**Calculated effective hole mass and band gap of crystals that contain cadmium**

Calculated effective hole mass and band gap are tabulated for 11 crystals that contain cadmium. Calculations were done with PBE+rVV10L in VASP 6.6.1. The crystal structures had been relaxed with a different method, PBEsol, before these calculations. No calculation was needed for the mean atomic mass, which follows directly from the formula.

| crystal | structure | hole mass (mₑ) | band gap (eV) | mean atomic mass (u) |
|---|---|---|---|---|
| Cd2SiGeO6 | R-3 | 1.878 | 1.86 | 42 |
| HfCd2GeO6 | R3 | 2.240 | 2.16 | 57 |
| Cd2WGeO6 | R3 | 1.415 | 1.51 | 58 |
| BeCdSeS | R3m | 0.348 | 1.11 | 58 |
| BeCd5Se3S3 | P3m1 | 0.306 | 0.65 | 75 |
| MgCd5Se3S3 | P3m1 | 0.314 | 0.74 | 77 |
| ZnCd5Se3S3 | P3m1 | 0.276 | 0.62 | 80 |
| RbYCdAs2 | Cmc2_1 | 0.433 | 0.81 | 87 |
| Mg3ZnCd4Te8 | I-4m2 | 0.245 | 1.25 | 101 |
| MgZn3Cd4Te8 | I-4m2 | 0.187 | 0.98 | 106 |
| CdPbSeS | R3m | 0.776 | 1.23 | 108 |

The effective hole mass ranges from 0.187 mₑ for MgZn3Cd4Te8 to 2.240 mₑ for HfCd2GeO6. Where the band gap is larger, the effective hole mass is usually larger as well. Compare Mg3ZnCd4Te8 (band gap 1.25 eV, effective hole mass 0.245 mₑ) with RbYCdAs2 (band gap 0.81 eV, effective hole mass 0.433 mₑ). Mg3ZnCd4Te8 has the larger band gap, yet the smaller effective hole mass.